For 13 crystals that contain iron, the shortest interatomic distances were computed at the PBEsol level with the unnamed code. The results are collected in the table. No calculation is required for the mean atomic mass, which is determined by the formula.

| crystal | structure | mean atomic mass (u) | shortest distance (Å) |
|---|---|---|---|
| Fe3Pt | Cu3Au type | 90.7 | 2.594 |
| HfZrFe4 | F-43m | 82.2 | 2.436 |
| YFe2 | cubic Laves | 66.9 | 2.518 |
| FeAs | CsCl type | 65.4 | 2.515 |
| Fe3Ge | P6_3/mmc | 60.0 | 2.466 |
| FeNi | P4/mmm | 57.3 | 2.467 |
| Ba2FeMoO6 | Fm-3m | 52.2 | 1.942 |
| Fe8N | I4/mmm | 51.2 | 1.802 |
| Cr2FeS4 | C2/m | 41.2 | 2.225 |
| FeSbO4 | Cmmm | 40.3 | 1.963 |
| FeB | Cmcm | 33.3 | 1.818 |
| FeB | I4_1/amd | 33.3 | 1.791 |
| LiFeP | P4/nmm | 31.3 | 2.186 |

Of all entries, the shortest interatomic distance is largest for Fe3Pt (2.594 Å) and smallest for FeB (I4_1/amd) (1.791 Å). The mean atomic mass is mostly higher where the shortest interatomic distance is larger. Against this trend, the mean atomic mass of LiFeP (31.3 u) is lower than that of Fe8N (51.2 u), even though the shortest interatomic distance of LiFeP (2.186 Å) is larger than that of Fe8N (1.802 Å). A further exception is given by FeAs and HfZrFe4. The shortest interatomic distance of FeAs (2.515 Å) is larger than that of HfZrFe4 (2.436 Å), yet the mean atomic mass of FeAs (65.4 u) is lower than that of HfZrFe4 (82.2 u). The mean atomic mass is 82.2 u for HfZrFe4 and 57.3 u for FeNi, a clear difference, even though the shortest interatomic distance is almost the same (2.436 Å and 2.467 Å).